# Results for crystals that contain iridium: electron–phonon coupling constant, basal-plane phonon-limited resistivity at 300 K, basal-plane Drude plasma energy and Fermi velocity

We calculated the electron–phonon coupling constant, basal-plane phonon-limited resistivity at 300 K, basal-plane Drude plasma energy and Fermi velocity of 10 crystals that contain iridium with r2SCAN, running the unnamed code, and the values are set out in the table below.

\begin{tabular}{lrrrr}
\hline
crystal & electron–phonon coupling λ & basal-plane phonon-limited resistivity at 300 K (μΩ cm) & basal-plane Drude plasma energy (eV) & mean Fermi velocity (×10⁵ m/s) \\
\hline
TiIr3 (I4/mmm) & 0.511 & 23.25 & 5.018 & 4.000 \\
IrRu (WC type) & 0.473 & 8.92 & 8.288 & 5.694 \\
IrRu (P4/nmm) & 0.593 & 7.57 & 9.941 & 6.667 \\
NiIr (R-3m) & 0.444 & 10.23 & 7.846 & 4.007 \\
Al2Ir (P4/mmm) & 0.437 & 6.63 & 7.410 & 9.724 \\
PtIr (R-3m) & 0.504 & 9.41 & 8.336 & 5.076 \\
In2Ir (P4/mmm) & 0.224 & 10.85 & 4.896 & 8.613 \\
PdIrO2 (R-3m) & 0.167 & 15.39 & 3.723 & 4.194 \\
Ir3Mo (P-6m2) & 0.501 & 12.88 & 7.476 & 4.898 \\
NbRhIr2 (P4/mmm) & 0.236 & 7.86 & 5.739 & 6.413 \\
\hline
\end{tabular}

Among the crystals of the table, IrRu (P4/nmm) had the highest basal-plane Drude plasma energy, at 9.941 eV, and PdIrO2 the lowest, at 3.723 eV. As a tendency, the basal-plane Drude plasma energy increased along with the electron–phonon coupling constant across the table. One exception was TiIr3: its electron–phonon coupling constant was larger than that of NiIr (0.511 against 0.444), yet its basal-plane Drude plasma energy, 5.018 eV, was lower than the 7.846 eV of NiIr.